My calculations with rev-vdW-DF2 in VASP gave the densities of states near the Fermi level of the 12 crystals that contain zirconium shown in the table. For the geometry of each crystal I used structures relaxed earlier with PBE. The mean atomic mass in the table is not a result of my calculations. It follows directly from the formula of each crystal.

<table>
<tr><th>crystal</th><th>structure</th><th>DOS within 0.2 eV of the Fermi level (states/eV per atom)</th><th>mean atomic mass (u)</th></tr>
<tr><td>Zr2SiGe</td><td>P2_1/m</td><td>0.261</td><td>70.79</td></tr>
<tr><td>ZrSi2</td><td>Fddd</td><td>0.345</td><td>49.13</td></tr>
<tr><td>Zr2NbN3</td><td>Immm</td><td>0.359</td><td>52.90</td></tr>
<tr><td>Zr4Al2CN</td><td>P-3m1</td><td>0.400</td><td>55.61</td></tr>
<tr><td>Zr3Ta3Sn4</td><td>Amm2</td><td>0.418</td><td>129.14</td></tr>
<tr><td>ZrTa2NbN4</td><td>P3m1</td><td>0.428</td><td>75.26</td></tr>
<tr><td>Zr2Pb2I3N3</td><td>Pmm2</td><td>0.429</td><td>101.96</td></tr>
<tr><td>Zr3Ta3Pb4</td><td>Amm2</td><td>0.552</td><td>164.53</td></tr>
<tr><td>ZrIr3</td><td>Cu3Au type</td><td>0.710</td><td>166.97</td></tr>
<tr><td>Zr3Ta3Ga4</td><td>Amm2</td><td>0.712</td><td>109.54</td></tr>
<tr><td>Zr4CoAu</td><td>I422</td><td>1.275</td><td>103.47</td></tr>
<tr><td>Zr4CoHg</td><td>I422</td><td>1.290</td><td>104.07</td></tr>
</table>

Of all the crystals in the table, Zr4CoHg has the highest density of states near the Fermi level (1.290 states/eV per atom) and Zr2SiGe the lowest (0.261 states/eV per atom). There is a rough trend in the table. The crystals with a higher density of states near the Fermi level usually also have a higher mean atomic mass. An example that breaks the pattern is Zr4CoAu compared with Zr3Ta3Sn4. Its density of states near the Fermi level (1.275 states/eV per atom) is higher than that of Zr3Ta3Sn4 (0.418 states/eV per atom), and still its mean atomic mass (103.47 u) is lower than the 129.14 u of Zr3Ta3Sn4.

Calculations like these do not show whether all of these crystals can actually be made, and some of them exist only on paper.